The table below lists the calculated effective hole mass, effective electron mass and mean nearest-neighbour distance of 13 crystals that contain sulfur, obtained with PBEsol in the unnamed plane-wave code.

| crystal | structure | hole mass (mₑ) | electron mass (mₑ) | mean nearest-neighbour distance (Å) |
|---|---|---|---|---|
| Zn5Te3S2 | R3m | 0.2 | 0.105 | 2.44 |
| MgPb2Se2S | Cmc2_1 | 0.2 | 0.179 | 2.64 |
| MgAg2SnS4 | I-42m | 0.3 | 0.114 | 2.45 |
| CaHgSO | P6_3mc | 0.4 | 0.165 | 2.29 |
| MgZnGaAgS4 | I-4 | 0.6 | 0.186 | 2.34 |
| Mg2Cd2SeS3 | Cm | 0.6 | 0.175 | 2.48 |
| Mg2InCuS4 | I-42m | 0.6 | 0.180 | 2.36 |
| NaY2CuS4 | Cmcm | 0.6 | 0.783 | 2.53 |
| BaSrZn2S2O2 | Amm2 | 0.6 | 0.422 | 2.25 |
| KNaY4Cu2S8 | Amm2 | 0.6 | 0.744 | 2.54 |
| Lu4S5O | C2 | 0.9 | 0.720 | 2.43 |
| CaMgAlAgS4 | I-4 | 1.9 | 0.253 | 2.37 |
| ScNbS4 | I-4 | 2.1 | 1.549 | 2.30 |

- Looking down the table, the crystals with a larger effective electron mass mostly show a larger effective hole mass as well.
- NaY2CuS4 does not fit this tendency: its effective electron mass is larger than that of CaMgAlAgS4 (0.783 mₑ against 0.253 mₑ), yet its effective hole mass is smaller (0.6 mₑ against 1.9 mₑ).
- A similar case is MgPb2Se2S compared with CaHgSO. Although the effective electron mass of MgPb2Se2S is larger (0.179 mₑ versus 0.165 mₑ), its effective hole mass is smaller, at 0.2 mₑ compared with 0.4 mₑ.
- At one end of the range sits ScNbS4, with an effective electron mass of 1.549 mₑ. At the other end is Zn5Te3S2, with 0.105 mₑ.